For 6 films that contain iron we calculated the density of states near the Fermi level and net spin moment per atom with vdW-DF-cx in SIESTA, and the results are in the table below. The crystal structures had been relaxed with PBE before these calculations.

| crystal | crystal structure | film | DOS within 0.2 eV of the Fermi level (states/eV per atom) | net moment per atom (μB) |
|---|---|---|---|---|
| Fe3Pt(111) | Cu3Au type | 6.5 Å | 1.3 | 2.28 |
| FeCo4(001) | Immm | 12.6 Å | 1.1 | 1.84 |
| Fe3Ni2(001) | Immm | 20.0 Å | 0.9 | 1.83 |
| FeNi(11-20) | WC type | 8.8 Å | 1.0 | 1.73 |
| FeNi3(111) | Cu3Au type | 8.2 Å | 0.9 | 1.21 |
| YFe2B2(100) | I4/mmm | 5.4 Å | 0.7 | 0.51 |

There is a rough trend that the density of states near the Fermi level is higher where the net spin moment per atom is larger. Fe3Ni2(001) and FeNi(11-20) go the other way. Although the net spin moment per atom of Fe3Ni2(001) (1.83 μB) is larger than that of FeNi(11-20) (1.73 μB), the density of states near the Fermi level of Fe3Ni2(001) (0.9 states/eV per atom) is lower than that of FeNi(11-20) (1.0 states/eV per atom). In terms of density of states near the Fermi level, YFe2B2(100) sits at the low end with 0.7 states/eV per atom and Fe3Pt(111) at the high end with 1.3 states/eV per atom.